Below are calculated values for 11 crystals of two elements. The table gives the shear modulus and Debye temperature, computed with PW91 in VASP. Unlike the other columns, the mean atomic mass was not calculated. It is taken from the formula.

| crystal | shear modulus (GPa) | elastic Debye temperature (K) | mean atomic mass (u) |
|---|---|---|---|
| CuCl (zinc blende) | 11 | 198.6 | 49.5 |
| CuI (zinc blende) | 15 | 179.0 | 95.2 |
| HgS (zinc blende) | 15 | 164.1 | 116.3 |
| GeSe (R3m) | 25 | 248.4 | 75.8 |
| AuPt (P4/mmm) | 31 | 167.9 | 196.0 |
| GeSe (rock salt) | 44 | 328.8 | 75.8 |
| GeS (rock salt) | 48 | 404.7 | 52.3 |
| FePt3 (Cu3Au type) | 76 | 281.6 | 160.3 |
| FeNi3 (Cu3Au type) | 94 | 491.1 | 58.0 |
| AlFe (CsCl type) | 100 | 603.0 | 41.4 |
| AlN (NiAs type) | 176 | 1071.8 | 20.5 |

The Debye temperature ranges from 164.1 K for HgS to 1071.8 K for AlN. Crystals with a higher Debye temperature mostly have a higher shear modulus as well. CuCl and AuPt go against this. CuCl has a higher Debye temperature (198.6 K against 167.9 K), yet its shear modulus is lower (11 GPa against 31 GPa).